**Crystals that contain oxygen compared by Poisson's ratio and Young's modulus**

The table lists the Poisson's ratio and Young's modulus of 12 crystals that contain oxygen, calculated with PET-OMat-S in UPET.

| crystal | structure | Poisson's ratio | Young's modulus (GPa) |
|---|---|---|---|
| LaFeAs2O6 | R3m | 0.39 | 45.7 |
| Ba2FeTeO6 | Fm-3m | 0.36 | 90.7 |
| MgZn3Cd2O6 | P3m1 | 0.36 | 91.5 |
| ZrHf4TiSi2O16 | P-4m2 | 0.42 | 95.5 |
| SiGeO4 | F-43m | 0.35 | 111.0 |
| Ti2NbVO8 | C222 | 0.38 | 118.5 |
| ZnNiC2O6 | R-3 | 0.29 | 155.4 |
| Hf3NbO8 | Amm2 | 0.33 | 172.4 |
| Co3NiPd2O6 | C2/m | 0.31 | 188.6 |
| CrW2O9 | Cmmm | 0.21 | 208.8 |
| Co2Ni3O5 | R-3m | 0.30 | 212.6 |
| KTaO3 | cubic perovskite | 0.23 | 297.8 |

The Poisson's ratio ranges from 0.21 for CrW2O9 to 0.42 for ZrHf4TiSi2O16. Young's modulus and Poisson's ratio mostly move in opposite directions here. ZrHf4TiSi2O16 runs against this: its Young's modulus is higher than that of Ba2FeTeO6 (95.5 GPa against 90.7 GPa), but its Poisson's ratio is higher (0.42 against 0.36). CrW2O9 (208.8 GPa) and Co2Ni3O5 (212.6 GPa) nearly match in Young's modulus. In Poisson's ratio they differ clearly, 0.21 against 0.30. These results do not establish that each crystal can be made, and some of them exist only on paper.